## Crystals of space group Pmmm: volume per atom and shear modulus

Calculations with PET-OMat-S in UPET were performed for 11 crystals of space group Pmmm, and the resulting volume per atom and shear modulus are collected in the table below.

```
crystal      volume per atom (Å³)  shear modulus (GPa)
MnCo3                        10.8                  118
Co3Ni2Ru                     11.4                   95
MnFe2Co2Ni7                  11.1                   89
NbVIr2O8                     11.2                   85
AlCo2Ni                      11.4                   69
Fe3Pd4Pt                     14.3                   69
MnAlNiIr                     13.1                   65
Fe2CoPt                      12.7                   55
CdSnS2                       22.9                   24
Li2Al3Ga                     17.7                   21
Mg3HgTe2Se2                  25.0                   18
```

Mg3HgTe2Se2 is found to have the largest volume per atom in the table (25.0 Å³), while MnCo3 has the smallest (10.8 Å³). A higher shear modulus tends to go with a smaller volume per atom in this table. An exception is found in Fe3Pd4Pt and Fe2CoPt: Fe3Pd4Pt has the higher shear modulus of the two (69 GPa against 55 GPa), yet its volume per atom is larger than that of Fe2CoPt (14.3 Å³ against 12.7 Å³).